# Crystals that contain selenium: Young's modulus and band gap

PBEsol calculations in VASP 6.6.1 give the Young's modulus and band gap of the 11 crystals that contain selenium listed here.

| crystal | structure | Young's modulus (GPa) | band gap (eV) |
|---|---|---|---|
| CaZn2SeS2 | Imm2 | 29.9 | 1.80 |
| NaMg2AlSe4 | I-42m | 31.1 | 2.42 |
| AlInSe3 | Cc | 40.4 | 1.10 |
| KCu2Se2 | I4/mmm | 41.8 | 0.00 |
| InAgSe2 | R-3m | 53.7 | 0.00 |
| BaAg2Se2 | I4/mmm | 59.1 | 0.64 |
| SrCu2Se2 | I4/mmm | 63.6 | 0.74 |
| Mg3Te2Se | P-3m1 | 87.5 | 0.46 |
| TaNbSe8 | P422 | 91.5 | 0.00 |
| Ni2SeS | R-3m | 120.5 | 0.00 |
| CoSe2 | Pnnm | 160.9 | 0.00 |

As a rule, where the band gap is larger, the Young's modulus is lower. Exceptions exist. For SrCu2Se2, the band gap is 0.74 eV and the Young's modulus 63.6 GPa, for KCu2Se2 they are 0.00 eV and 41.8 GPa, so the band gap of SrCu2Se2 is larger while its Young's modulus is higher. Mg3Te2Se is a further exception: its band gap is larger than that of InAgSe2 (0.46 eV against 0.00 eV), yet its Young's modulus is higher (87.5 GPa against 53.7 GPa).